Using PBE as implemented in the unnamed plane-wave code, we obtain the outward shift of the neighbours and maximum shift of a host atom of 9 barium vacancies, shown in the table.

```
crystal     crystal structure                                                                 defect  mean outward shift of neighbours (Å)  max. shift of a host atom (Å)
Ba3P4                    Fdd2                             Ba vacancy (site 2 of 2), cell of 27 atoms                                 0.040                          0.212
BaTiO3                   Cmm2  Ba vacancy, +2.4% biaxial strain in the (110) plane, cell of 29 atoms                                 0.050                          0.103
Ba2MnO3                  C2/c                             Ba vacancy (site 1 of 2), cell of 23 atoms                                 0.243                          0.531
BaSrHfTiO6              F-43m                                           Ba vacancy, cell of 39 atoms                                 0.062                          0.064
BaAg2As2               I4/mmm                                           Ba vacancy, cell of 24 atoms                                -0.053                          0.142
Ba2NaOsO6               Fm-3m                                           Ba vacancy, cell of 29 atoms                                 0.073                          0.133
Ba2TiSnO6                Amm2                                           Ba vacancy, cell of 29 atoms                                 0.066                          0.143
BaS2                     C2/c                                           Ba vacancy, cell of 23 atoms                                 0.059                          0.158
Ba3Ti2TaO9              P-3m1                             Ba vacancy (site 1 of 2), cell of 29 atoms                                 0.028                          0.248
```

With 0.243 Å, the Ba vacancy in Ba2MnO3 tops the table in outward shift of the neighbours, and the Ba vacancy in BaAg2As2 comes last with -0.053 Å. No consistent trend links the maximum shift of a host atom to the outward shift of the neighbours among the crystals listed. For the 6 crystals that contain oxygen, we find a mean outward shift of the neighbours of 0.087 Å. The remaining crystals average 0.015 Å.